Point defects in crystals that contain rhenium, defect formation energy and density of states near the Fermi level

Here are defect formation energy and density of states near the Fermi level for 14 point defects in crystals that contain rhenium. All values come from r2SCAN calculations run in VASP 6.6.1.

| crystal | crystal structure | defect | defect formation energy (eV) | DOS within 0.4 eV of the Fermi level (states/eV per atom) |
|---|---|---|---|---|
| HfRe2 | P6_3/mmc | Hf-on-Re antisite (site 2 of 2), cell of 36 atoms | 2.000 | 0.743 |
| ReWO6 | Cmmm | O vacancy (site 2 of 6), cell of 23 atoms | 4.182 | 0.312 |
| ReMo3 | P4/mmm | Mo vacancy (next to 4 Mo and 4 Re), cell of 31 atoms | 2.393 | 0.717 |
| TiReSi | P-62m | Ti vacancy, cell of 26 atoms | 4.780 | 0.465 |
| RuReB4 | P-6m2 | Re vacancy, cell of 23 atoms | 6.052 | 0.302 |
| HfReSi | P-62m | Hf vacancy, cell of 26 atoms | 5.528 | 0.473 |
| IrRe3 | I4/mmm | Ir vacancy, cell of 31 atoms | 3.210 | 0.735 |
| Re3MoTe4S4 | R3m | S-on-Re antisite, cell of 48 atoms | 3.138 | 0.290 |
| Re3SnTe4S4 | R3m | S vacancy (next to 2 Re), cell of 23 atoms | 2.698 | 0.409 |
| Re2C | P6_3/mmc | C vacancy, cell of 23 atoms | 1.755 | 0.353 |
| Re7B3 | P6_3mc | Re vacancy (site 1 of 3), cell of 39 atoms | 1.411 | 0.472 |
| AlRe2B2 | Cmmm | B vacancy, cell of 24 atoms | −1.042 | 0.259 |
| Hf9Re4O3 | P6_3/mmc | Re interstitial, cell of 33 atoms | 0.966 | 0.572 |
| Re | hcp | Re vacancy, cell of 47 atoms | 3.433 | 0.830 |

There is no obvious pattern linking density of states near the Fermi level to defect formation energy among these crystals. We treat the defects as neutral and give their energies for exchange of atoms with the pure elements.